# Results: minimum direct gap and ionisation energy of sheets that contain cadmium

Calculated values of minimum direct gap and ionisation energy are given for 12 sheets that contain cadmium. All calculations were carried out in VASP at the rev-vdW-DF2 level.

| crystal | form | minimum direct gap (eV) | ionisation energy (eV) |
|---|---|---|---|
| CdPTe3 | 2 layers | 0.58 | 5.3 |
| CdPSe3 | single layer | 1.57 | 5.8 |
| CdSnP2S6 | 2 layers | 1.72 | 5.8 |
| CdH2O2 | 2 layers | 1.93 | 4.5 |
| CdI2 | single layer | 2.56 | 6.5 |
| Cd3Br4Cl2 | 2 layers | 3.10 | 7.5 |
| CdMoTeO6 | 2 layers | 3.13 | 8.2 |
| CdBr2 | single layer | 3.15 | 7.4 |
| CdSnCl4 | 2 layers | 3.28 | 7.0 |
| CdCl2 | 5 layers | 3.45 | 8.1 |
| CdSiCl6 | single layer | 3.76 | 7.7 |
| Zn3CdCl8 | single layer | 4.18 | 8.0 |

Of the crystals listed, Zn3CdCl8 has the largest minimum direct gap, 4.18 eV, and CdPTe3 has the smallest minimum direct gap, 0.58 eV. The minimum direct gaps roughly follow the ionisation energies, with the larger minimum direct gaps found mostly among the crystals of higher ionisation energy.

A counterexample is CdMoTeO6, whose ionisation energy (8.2 eV) is higher than that of CdSiCl6 (7.7 eV) but whose minimum direct gap (3.13 eV) is smaller than the value for CdSiCl6 (3.76 eV). The 3 crystals that contain phosphorus have a mean minimum direct gap of 1.29 eV, against 3.17 eV for the rest.